Elastic constant C12, minimum optical phonon frequency, volume per atom and longitudinal speed of sound computed for crystals that contain lutetium

For 19 crystals that contain lutetium, the table reports the elastic constant C12, minimum optical phonon frequency, volume per atom and longitudinal speed of sound, computed at the PET-MAD-S 1.6 level in UPET.

| crystal | C12 (GPa) | min. optical phonon at Γ (cm⁻¹) | volume per atom (Å³) | longitudinal speed of sound (km/s) |
|---|---|---|---|---|
| LuIn2Ge (P4/mmm) | 53 | -43.47 | 21.880 | 3.4 |
| Lu4AsPSe3 (P-6m2) | 77 | -30.16 | 25.670 | 3.6 |
| Lu2ScTl9 (P-3m1) | 43 | 27.35 | 25.330 | 2.3 |
| LuYSe2F2 (R-3m) | 45 | 45.27 | 20.495 | 4.4 |
| Lu2Y (R-3m) | 37 | 45.67 | 29.901 | 2.8 |
| LaLuV2O8 (I-4m2) | 42 | 51.79 | 13.945 | 5.6 |
| CsLuF4 (R-3m) | 49 | 53.78 | 17.692 | 4.0 |
| NaLuSeS (I4_1md) | 22 | 63.29 | 22.405 | 4.3 |
| LuRu3Si2 (P6/mmm) | 112 | 66.88 | 15.514 | 5.9 |
| LuYP4C4 (P4/m) | 64 | 69.92 | 15.811 | 5.0 |
| LuZnAgP2 (P3m1) | 72 | 74.44 | 18.644 | 4.0 |
| LuAuPF (R3m) | 179 | 77.80 | 16.362 | 4.5 |
| KLuF4 (R-3m) | 54 | 84.66 | 15.275 | 4.4 |
| Lu2InN3 (P-3m1) | 89 | 88.57 | 12.926 | 5.5 |
| LuAlIn2 (P4/mmm) | 48 | 90.48 | 21.637 | 3.7 |
| LuAl2GaS6 (R3) | 76 | 91.22 | 19.076 | 5.6 |
| LuScInN3 (I4mm) | 63 | 115.28 | 12.377 | 6.5 |
| LuCuPF (R3m) | 91 | 115.58 | 15.139 | 4.8 |
| LuH2 (fluorite) | 39 | 1085.76 | 10.284 | 4.7 |

A higher minimum optical phonon frequency goes, for most of the crystals, with a smaller volume per atom. LuAlIn2 and LaLuV2O8 run against the tendency: with a minimum optical phonon frequency of 90.48 cm⁻¹ against 51.79 cm⁻¹, LuAlIn2 has the higher minimum optical phonon frequency, whereas its volume per atom, 21.637 Å³ against 13.945 Å³, is larger. Another exception is found for LuAl2GaS6 and LuRu3Si2. Of the two, LuAl2GaS6 has the higher minimum optical phonon frequency, at 91.22 cm⁻¹ against 66.88 cm⁻¹, while its volume per atom (19.076 Å³) is larger than that of LuRu3Si2 (15.514 Å³). Values of the minimum optical phonon frequency lie between -43.47 cm⁻¹, for LuIn2Ge, and 1085.76 cm⁻¹, for LuH2.

Where a phonon frequency in the table is negative, it should be read as an imaginary frequency. This indicates that the structure is unstable in the form considered.